In the table, 15 crystals that contain barium are given with their density of states near the Fermi level and formation energy, which were obtained from r2SCAN calculations in VASP.

| crystal | structure | DOS within 0.2 eV of the Fermi level (states/eV per atom) | formation energy (eV/atom) |
|---|---|---|---|
| Ba3Ca | Fm-3m | 1.618 | 0.02 |
| Ba2Sr7 | P-3m1 | 1.400 | 0.01 |
| BaNa6P | R-3m | 0.487 | -0.11 |
| BaIn3 | Cu3Au type | 0.587 | -0.33 |
| BaRh2As2 | I4/mmm | 0.655 | -0.95 |
| Ba2AlOsS6 | Fm-3m | 0.757 | -1.15 |
| BaSbPO2 | P4/mmm | 0.449 | -1.21 |
| Ba3GaO | Pm-3m | 0.936 | -1.31 |
| BaTaPO2 | P4/mmm | 0.159 | -2.16 |
| BaSrNbPbO6 | Pmmm | 0.053 | -2.61 |
| Ba2CoWO6 | Fm-3m | 0.503 | -2.62 |
| Ba2VInO6 | P4/mmm | 0.078 | -2.65 |
| Ba2NbRuO6 | P4/mmm | 0.196 | -2.71 |
| Ba2TaAsO6 | P4/mmm | 0.049 | -2.71 |
| Ba2MoO4 | I4/mmm | 0.387 | -2.72 |

Of all crystals in the table, Ba2MoO4 has the lowest formation energy (-2.72 eV/atom) and Ba3Ca the highest (0.02 eV/atom). In general, the density of states near the Fermi level is higher where the formation energy is higher. An exception is found for BaNa6P and Ba3GaO: the formation energy of BaNa6P is higher (-0.11 eV/atom against -1.31 eV/atom), yet its density of states near the Fermi level is lower (0.487 states/eV per atom against 0.936 states/eV per atom). Among the listed crystals, 9 contain oxygen. Their mean formation energy is -2.30 eV/atom, against -0.42 eV/atom for the others.